Table of mean nearest-neighbour distance, effective electron mass, density and formation energy, crystals that contain tantalum

For 7 crystals that contain tantalum, the mean nearest-neighbour distance, effective electron mass, density and formation energy were calculated in VASP with r2SCAN. The results are tabulated here.

<table>
<tr><th>crystal</th><th>structure</th><th>mean nearest-neighbour distance (Å)</th><th>electron mass (mₑ)</th><th>density (g/cm³)</th><th>formation energy (eV/atom)</th></tr>
<tr><td>TaNbAl2O8</td><td>C2</td><td>1.843</td><td>3.49</td><td>6.676</td><td>-3.134</td></tr>
<tr><td>TaNb2VO10</td><td>Amm2</td><td>1.811</td><td>1.24</td><td>4.207</td><td>-2.776</td></tr>
<tr><td>TaSn2BiO6</td><td>R-3</td><td>2.103</td><td>0.98</td><td>8.148</td><td>-1.844</td></tr>
<tr><td>ScTaO4</td><td>C2/m</td><td>1.939</td><td>0.94</td><td>5.829</td><td>-3.480</td></tr>
<tr><td>Ba3Ta2ZnO9</td><td>P-3m1</td><td>2.168</td><td>0.84</td><td>7.895</td><td>-3.143</td></tr>
<tr><td>La2LuTaO7</td><td>Cmmm</td><td>2.148</td><td>0.59</td><td>7.738</td><td>-3.588</td></tr>
<tr><td>Na2TaNbS6</td><td>R3</td><td>2.389</td><td>0.55</td><td>3.950</td><td>-1.111</td></tr>
</table>

Where the effective electron mass is larger, the mean nearest-neighbour distance is usually smaller. TaNbAl2O8 has a larger effective electron mass than TaNb2VO10 (3.49 mₑ against 1.24 mₑ). Its mean nearest-neighbour distance is nevertheless larger: 1.843 Å against 1.811 Å.

TaNbAl2O8 has the largest effective electron mass in the table (3.49 mₑ), and Na2TaNbS6 has the smallest effective electron mass (0.55 mₑ). Of the listed crystals, 3 contain niobium. Their mean effective electron mass is 1.76 mₑ, against 0.84 mₑ for the remainder.